# Crystals of three elements, calculated density and mean nearest-neighbour distance

The table lists density and mean nearest-neighbour distance for 16 crystals of three elements. All values were calculated with revPBE in SIESTA 5.4.2.

| crystal | density (g/cm³) | mean nearest-neighbour distance (Å) |
|---|---|---|
| PtWO4 (P2/c) | 9.838 | 1.917 |
| Ni5CuSb2 (Amm2) | 9.022 | 2.592 |
| Ni3Cu3Sn2 (Pm) | 8.977 | 2.589 |
| SiPbO3 (R32) | 7.584 | 1.984 |
| HfTiO4 (P-4m2) | 7.303 | 1.991 |
| HfSiC2 (P6_3mc) | 7.082 | 1.991 |
| Ni4Si3Ge (R3) | 6.679 | 2.402 |
| LaNbO4 (P-4m2) | 6.234 | 2.175 |
| Mg2CdPb (F-43m) | 5.898 | 3.229 |
| ZnCuO2 (F-43m) | 5.416 | 1.992 |
| CoRuSi4 (R-3m) | 5.296 | 2.341 |
| CoNi4Si10 (R-3m) | 4.694 | 2.346 |
| SrPdF4 (I4/mcm) | 4.543 | 2.119 |
| GaAlSb2 (P-4m2) | 4.539 | 2.721 |
| ZnSiP2 (Ama2) | 3.203 | 2.290 |
| MgAl2C2 (P-3m1) | 2.873 | 2.125 |

In this table the mean nearest-neighbour distance and the density show no clear relation. Averaged over the 3 crystals that contain copper, the density is 7.805 g/cm³. Over the remaining crystals it is 5.828 g/cm³. PtWO4 has the highest density in the table, at 9.838 g/cm³. MgAl2C2 has the lowest, at 2.873 g/cm³.